# How crystals that contain barium compare: formation energy, mean nearest-neighbour distance, transverse speed of sound and elastic constant C12

CP2K was used to compute the formation energy, mean nearest-neighbour distance, transverse speed of sound and elastic constant C12 of 9 crystals that contain barium with PBE+D3(BJ). The table collects the results.

```
crystal  structure  formation energy (eV/atom)  mean nearest-neighbour distance (Å)  transverse speed of sound (km/s)  C12 (GPa)
BaSi2       P6/mmm                     -0.3289                                2.722                               2.2         58
Ba3Si2    P4_32_12                     -0.3591                                2.999                               1.9         20
BaAlGe       P-6m2                     -0.4925                                2.877                               2.8         27
Ba3PbO       Pm-3m                     -1.4513                                2.994                               2.1         20
BaHgO2        R-3m                     -1.6493                                2.182                               1.3         28
K2BaS2       P-3m1                     -1.5943                                3.101                               2.2         19
BaO      rock salt                     -2.6091                                2.798                               2.7         40
BaAlSi       P-6m2                     -0.3933                                2.833                               3.2         33
Ba3Ge2    P4_32_12                     -0.5960                                3.116                               1.7         16
```

As a rule, the mean nearest-neighbour distance goes down as the elastic constant C12 goes up. It is a tendency, not a law. The tendency does not hold for BaO and BaHgO2. With 40 GPa against 28 GPa, BaO has the higher elastic constant C12, but with 2.798 Å against 2.182 Å, its mean nearest-neighbour distance is larger.

The elastic constant C12 ranges from 16 GPa for Ba3Ge2 up to 58 GPa for BaSi2. The 3 crystals that contain silicon have a mean elastic constant C12 of 37 GPa. The others average 25 GPa.